I calculated the work function and density of states near the Fermi level of 14 films that contain carbon with LDA, running GPAW, and set out the values in the table below. The crystal structures used here had previously been relaxed with r2SCAN.

```
crystal        crystal structure    film  work function (eV)  DOS within 0.2 eV of the Fermi level (states/eV per atom)
TaNbC(11-20)                P3m1   7.8 Å               3.831                                                       0.62
TaNbC2(11-20)              P-6m2   7.4 Å               4.418                                                       0.54
YNiC2(010)                  Amm2   6.7 Å               4.583                                                       0.53
YNi2B2C(100)              I4/mmm   7.0 Å               4.359                                                       0.50
W6C5(110)                   C2/m  13.1 Å               4.611                                                       0.41
WSiC2(11-20)                 R3m   9.3 Å               4.869                                                       0.40
Si4SnC(100)                 Imm2   5.4 Å               5.007                                                       0.38
Ta2NbC3(001)                Cmcm   4.4 Å               3.812                                                       0.35
TaC(001)               rock salt   6.7 Å               3.927                                                       0.34
TiTa2C3(001)                Immm  18.7 Å               4.337                                                       0.34
HfNbC2(110)               P4/mmm   4.5 Å               3.550                                                       0.33
Hf2NbC3(001)              I4/mmm   6.8 Å               3.827                                                       0.29
Si6GeC(010)                   Cm   7.3 Å               4.983                                                       0.22
Si3C(11-20)                 P3m1  10.1 Å               4.764                                                       0.14
```

The largest work function in the table belongs to Si4SnC(100) and the smallest to HfNbC2(110). Between work function and density of states near the Fermi level the table shows no evident connection.